# Crystals that contain tin: density, elastic constant C13 and elastic constant C44

The following data cover 10 crystals that contain tin. Their density, elastic constant C13 and elastic constant C44 were calculated with PET-MAD-S 1.6, using UPET 0.3.1.

```
crystal     structure  density (g/cm³)  C13 (GPa)  C44 (GPa)
Li2MgGe2Sn        R3m              4.0         20         30
CsRbSnF6         P3m1              4.6         16         15
PtSn3S8          R-3m              4.9         24         28
ZnSnO3            R-3              6.8         99         36
Si4Ge3SnC8        R3m              4.9         52        137
GeSn2Pb         P-4m2              6.4         35         24
MgCdSn2O6          R3              6.5         88         54
Si3Ge5Sn2       I-4m2              4.7         47         43
K2SnPbH6       P4/mmm              3.9          6          8
Ge5SnN8           I-4              5.9        151        138
```

Crystals with a higher elastic constant C13 tend to have a higher density as well. Compare Si4Ge3SnC8 with GeSn2Pb: the elastic constant C13 is 52 GPa for Si4Ge3SnC8 and 35 GPa for GeSn2Pb, so higher for Si4Ge3SnC8, whereas the density of Si4Ge3SnC8, 4.9 g/cm³, is lower than that of GeSn2Pb, 6.4 g/cm³. At 6.8 g/cm³, the density of ZnSnO3 is the highest in the table. The density of K2SnPbH6, at 3.9 g/cm³, is the lowest.